Computed net spin moment per atom and density of states near the Fermi level for films with (001) faces

Below are 14 films with (001) faces. Their net spin moment per atom and density of states near the Fermi level were calculated with LDA. The program was FLEUR MaX-R8.1. The crystal structures were relaxed beforehand with PBE.

```
crystal        crystal structure                     film  net moment per atom (μB)  DOS within 0.2 eV of the Fermi level (states/eV per atom)
MnGaGe(001)               P4/nmm                   17.6 Å                       0.7                                                       0.64
Cr3SbP2(001)                   –   9 Å, Sb at the surface                       0.4                                                       0.95
Fe2CoNi(001)                Cmcm                    6.2 Å                       2.0                                                       1.03
Cr5Co2(001)                    –  10 Å, Co at the surface                       0.3                                                       1.15
InNi2(001)                     –   7 Å, Ni at the surface                       0.0                                                       1.19
Ti3Al2Cu(001)               P2/m                   20.4 Å                       0.0                                                       1.19
Fe(001)                      bcc                   18.4 Å                       2.3                                                       1.23
Cr5Ni2(001)                    –  10 Å, Ni at the surface                       0.0                                                       1.34
Fe2Ag3(001)                    –  10 Å, Fe at the surface                       1.2                                                       1.34
Co2Pd3(001)                    –  10 Å, Co at the surface                       1.0                                                       1.45
Ni2Ag3(001)                    –  10 Å, Ni at the surface                       0.2                                                       1.70
Ni(001)                      fcc                   10.5 Å                       0.6                                                       1.81
Ti2Fe(001)                     –  12 Å, Fe at the surface                       0.6                                                       1.88
Ni2Pt3(001)                    –  10 Å, Ni at the surface                       0.5                                                       1.88
```

The mean net spin moment per atom is 1.5 μB for the 4 crystals that contain iron. It is 0.4 μB for the others. The net spin moment per atom does not tell us much about the density of states near the Fermi level here.